### Results for crystals of four elements, Young's modulus, elastic constant C12, elastic constant C13 and elastic constant C44

For 11 crystals of four elements, the Young's modulus, elastic constant C12, elastic constant C13 and elastic constant C44 were computed with PET-OMat-S in UPET. The table shows them.

| crystal | Young's modulus (GPa) | C12 (GPa) | C13 (GPa) | C44 (GPa) |
|---|---|---|---|---|
| VGaSiC (P3m1) | 54 | 88.6 | 94.30 | 23.45 |
| LiGd2ZnIn2 (P-6m2) | 66 | 27.8 | 32.28 | 26.94 |
| AlIn4P2N3 (R3m) | 85 | 68.4 | 58.60 | 33.54 |
| Al3BSbP3 (P3m1) | 91 | 48.1 | 49.74 | 31.93 |
| TiTaMn2O6 (R3) | 133 | 128.3 | 100.23 | 42.60 |
| Ti2Al12WMo (P4/mmm) | 194 | 109.7 | 61.10 | 91.07 |
| Co3Si2SeS (R3m) | 200 | 77.4 | 87.07 | 88.20 |
| HfTa3Al2C2 (P3m1) | 271 | 94.9 | 113.47 | 123.78 |
| Ti6CrSiC4 (P-6m2) | 274 | 118.4 | 124.03 | 95.98 |
| Hf6AlSiC4 (P-6m2) | 283 | 90.8 | 92.03 | 116.67 |
| Zr3HfCN3 (R3m) | 354 | 133.2 | 149.07 | 156.96 |

Zr3HfCN3 has the highest Young's modulus in the table (354 GPa). The lowest Young's modulus belongs to VGaSiC (54 GPa). As a tendency, a higher elastic constant C44 goes with a higher Young's modulus. AlIn4P2N3 and Al3BSbP3 go against this. The elastic constant C44 of AlIn4P2N3 is higher (33.54 GPa against 31.93 GPa), but its Young's modulus is lower (85 GPa against 91 GPa). The mean Young's modulus is 303 GPa for the 3 crystals that contain hafnium and 137 GPa for the remainder.